### Crystals of space group P4mm that contain oxygen and their minimum direct gaps

The table lists the minimum direct gaps of 9 crystals of space group P4mm that contain oxygen, calculated with G0W0@LDA in ABINIT. The crystal structures used here had previously been relaxed with PBEsol. Unlike the other columns, the mean atomic mass is determined by the formula alone and was not calculated.

| crystal | mean atomic mass (u) | minimum direct gap (eV) |
|---|---|---|
| TiPbSeO2 | 73.21 | 2.08 |
| TiGeO3 | 33.70 | 4.37 |
| SrTiO3 | 36.70 | 3.88 |
| SnPbO3 | 74.78 | 3.78 |
| SrZrO3 | 45.37 | 5.64 |
| TiPbTeO2 | 82.93 | 1.43 |
| SrHfO3 | 62.82 | 6.16 |
| KNbO3 | 36.00 | 3.80 |
| TiPbSO2 | 63.83 | 2.57 |

Mean atomic mass and minimum direct gap are negatively correlated in this set: crystals whose mean atomic mass is higher mostly have a smaller minimum direct gap. One exception concerns SrHfO3 and KNbO3. The mean atomic mass is higher for SrHfO3 (62.82 u) than for KNbO3 (36.00 u), whereas the minimum direct gap is larger for SrHfO3 (6.16 eV) than for KNbO3 (3.80 eV). Although the mean atomic mass of SrHfO3, 62.82 u, is almost equal to that of TiPbSO2, 63.83 u, their minimum direct gaps differ clearly, at 6.16 eV and 2.57 eV.